Calculated densities of crystals of space group P2_1/m

Values of densities are given for 10 crystals of space group P2_1/m. They were obtained from PBEsol calculations run in Quantum ESPRESSO 7.5. The mean atomic mass is fixed by the formula and does not depend on the calculations.

```
crystal	mean atomic mass (u)	density (g/cm³)
ZrHfSi2	81	8.0
ZrNb	92	7.8
TaNb	137	12.9
ZrVSi2	50	5.4
Al2Ni	38	4.7
RuMo3	97	10.8
Ni2SiGe	55	7.3
Ga6Se7	75	5.9
ZrNbMoN3	54	8.4
FeCoB2	34	7.4
```

Extremes of density: maximum 12.9 g/cm³ (TaNb), minimum 4.7 g/cm³ (Al2Ni). The table shows a broad positive relation between mean atomic mass and density: a higher mean atomic mass usually accompanies a higher density.

Counter to this, ZrNb combines a higher mean atomic mass than ZrNbMoN3 (92 u against 54 u) with a lower density (7.8 g/cm³ against 8.4 g/cm³). The atoms of ZrNb take up more room than those of ZrNbMoN3, at 19.66 Å³ against 10.58 Å³ per atom. For this reason ZrNb is the less dense of the two, even though its atoms are heavier. Comparison of ZrVSi2 with FeCoB2 gives a further exception. For mean atomic mass, ZrVSi2 gives 50 u and FeCoB2 gives 34 u, so ZrVSi2 has the higher mean atomic mass. For density, ZrVSi2 gives 5.4 g/cm³ and FeCoB2 gives 7.4 g/cm³, so the density of ZrVSi2 is lower. Density is the mean atomic mass divided by the volume per atom. For ZrVSi2 the volume per atom is 15.17 Å³, for FeCoB2 it is 7.62 Å³. This difference outweighs the heavier atoms of ZrVSi2, so ZrVSi2 is the less dense crystal. Crystals that contain niobium (3 in the table) average 9.7 g/cm³ in density, against 7.1 g/cm³ for the others.